# Crystals with the antifluorite structure: volume per atom, Fermi velocity and density of states near the Fermi level

The volume per atom, Fermi velocity and density of states near the Fermi level of 13 crystals with the antifluorite structure were computed at the LDA level with GPAW 26.7.0. The table below collects the results. The mean atomic mass required no calculation. It was determined from the formula of each crystal.

```
crystal  mean atomic mass (u)  volume per atom (Å³)  mean Fermi velocity (×10⁵ m/s)  DOS within 0.2 eV of the Fermi level (states/eV per atom)
In2Cu                   97.73                 19.50                           12.93                                                       0.32
Ag2Sn                  111.48                 21.03                           11.76                                                       0.37
Ga2Au                  112.14                 18.36                           11.30                                                       0.30
Al2Pd                   53.46                 16.62                           10.61                                                       0.38
Al2Ni                   37.55                 14.47                            9.10                                                       0.42
In2Rh                  110.85                 20.10                            8.64                                                       0.50
Al2Ir                   82.06                 16.33                            8.51                                                       0.41
Al2Rh                   52.29                 16.11                            8.08                                                       0.47
Rh2Sb                  109.19                 17.34                            7.22                                                       0.40
Rh2Bi                  138.27                 18.76                            6.40                                                       0.46
Al2Co                   37.63                 14.32                            5.79                                                       0.61
Ta2Si                  129.99                 17.53                            5.61                                                       0.66
Ti2Co                   51.56                 15.10                            2.83                                                       0.92
```

Crystals with a larger volume per atom mostly had a higher mean atomic mass as well. In2Cu and Ta2Si did not follow this tendency. In2Cu had the larger volume per atom of the two (19.50 Å³ against 17.53 Å³), but its mean atomic mass of 97.73 u was lower than the 129.99 u of Ta2Si. The comparison of Ag2Sn with Rh2Bi gave another exception. Ag2Sn had the larger volume per atom, at 21.03 Å³ against 18.76 Å³, and yet its mean atomic mass was lower, at 111.48 u against 138.27 u. The 5 crystals that contain aluminium had a mean volume per atom of 15.57 Å³, the others one of 18.46 Å³.